Results for point defects in crystals that contain zirconium: distance to the site's neighbours, density of states near the Fermi level and change in volume per atom

The table below lists the distance to the site's neighbours, density of states near the Fermi level and change in volume per atom of 8 point defects in crystals that contain zirconium, all of which I calculated with PBEsol in Quantum ESPRESSO 7.5.

```
crystal,crystal structure,defect,mean distance to neighbours (Å),DOS within 0.4 eV of the Fermi level (states/eV per atom),change in volume (%)
ZrN,NiAs type,5.56% Hf,2.256,0.3,-0.20
Zr4Al2CN,P-3m1,"P-doped, cell of 32 atoms",2.424,0.4,2.00
ZrMoN2,P-6m2,"O-doped, cell of 36 atoms",2.396,0.5,0.93
Zr4Pd2O,Fd-3m,"F-doped, cell of 28 atoms",2.408,1.0,0.94
Zr2Fe,I4/mcm,12.5% Mn,2.709,1.1,0.12
ZrNi2,cubic Laves,25% Fe,2.434,1.1,-0.23
Zr2Ir,I4/mcm,"V-doped, cell of 24 atoms",3.174,1.2,-1.86
Zr,hcp,"Ti-doped, cell of 36 atoms",3.124,1.2,-0.69
```

Crystals with a larger distance to the site's neighbours mostly have a higher density of states near the Fermi level as well, though this is a tendency and not a strict rule. For P-doped Zr4Al2CN and O-doped ZrMoN2, the relation is reversed. The distance to the site's neighbours of P-doped Zr4Al2CN is larger (2.424 Å against 2.396 Å), but its density of states near the Fermi level is lower (0.4 states/eV per atom against 0.5 states/eV per atom). A similar distance to the site's neighbours does not mean a similar density of states near the Fermi level here. P-doped Zr4Al2CN and ZrNi2 with 25% Fe have distances to the site's neighbours of 2.424 Å and 2.434 Å, but densities of states near the Fermi level of 0.4 states/eV per atom and 1.1 states/eV per atom. The mean density of states near the Fermi level is 0.4 states/eV per atom among the 3 crystals that contain nitrogen and 1.1 states/eV per atom among those that do not.